The work function and density of states near the Fermi level of films with (010) faces

I ran PBE calculations in CP2K for 6 films with (010) faces, and the table gives the work function and density of states near the Fermi level that came out of them. All structures come from an earlier relaxation with PBEsol.

| crystal | crystal structure | film | work function (eV) | DOS within 0.2 eV of the Fermi level (states/eV per atom) |
|---|---|---|---|---|
| YTaSi2(010) | Pmc2_1 | 15.9 Å | 3.29 | 0.481 |
| TiNbO4(010) | Cmmm | 6.8 Å | 4.31 | 0.685 |
| W2Si3Ge(010) | Cmmm | 11.9 Å | 4.43 | 0.457 |
| NbAl2Ru3(010) | Cmmm | 6.4 Å | 4.69 | 0.510 |
| Ni2SiGe(010) | P2_1/m | 10.1 Å | 4.75 | 0.393 |
| NiSi(010) | Pmmn | 11.4 Å | 5.00 | 0.353 |

The largest work function in the table belongs to NiSi(010), at 5.00 eV, and the smallest to YTaSi2(010), at 3.29 eV. Crystals with a higher density of states near the Fermi level mostly have a smaller work function. TiNbO4(010) and YTaSi2(010) go against this: with 0.685 states/eV per atom against 0.481 states/eV per atom, TiNbO4(010) has the higher density of states near the Fermi level, while its work function (4.31 eV) is larger than that of YTaSi2(010) (3.29 eV).